**Results for crystals that contain magnesium: maximum zone-centre phonon frequency without LO shift, minimum optical phonon frequency and mean nearest-neighbour distance**

This table lists the maximum zone-centre phonon frequency without LO shift, minimum optical phonon frequency and mean nearest-neighbour distance of 7 crystals that contain magnesium, as calculated with SG4 in VASP. Unlike the other columns, the mean atomic mass comes directly from the formula.

| crystal | max. phonon at Γ, no LO shift (cm⁻¹) | min. optical phonon at Γ (cm⁻¹) | mean nearest-neighbour distance (Å) | mean atomic mass (u) |
|---|---|---|---|---|
| MgHg3Te4 (P-43m) | 243 | 17 | 2.801 | 142.1 |
| Mg5ZnTe6 (P-31m) | 295 | 42 | 2.904 | 79.4 |
| MgCdSeS (Pmm2) | 334 | 61 | 2.501 | 61.9 |
| Ba2MgO3 (P-3m1) | 474 | 43 | 2.504 | 57.8 |
| MgHfN2 (I4_1/amd) | 564 | 136 | 2.183 | 57.7 |
| MgGeN2 (I-42d) | 740 | 249 | 1.921 | 31.2 |
| Ca2MgO3 (P-3m1) | 554 | 163 | 2.280 | 25.4 |

Of all entries, MgGeN2 has the highest minimum optical phonon frequency, at 249 cm⁻¹, and MgHg3Te4 the lowest, at 17 cm⁻¹. In most cases, the crystals whose mean atomic mass is higher have a lower minimum optical phonon frequency.

Against the tendency, MgCdSeS has a higher mean atomic mass than Ba2MgO3 (61.9 u against 57.8 u) and still a minimum optical phonon frequency that is higher, 61 cm⁻¹ against 43 cm⁻¹. With almost equal mean atomic mass (57.8 u for Ba2MgO3, 57.7 u for MgHfN2), the two still differ clearly in minimum optical phonon frequency: 43 cm⁻¹ and 136 cm⁻¹.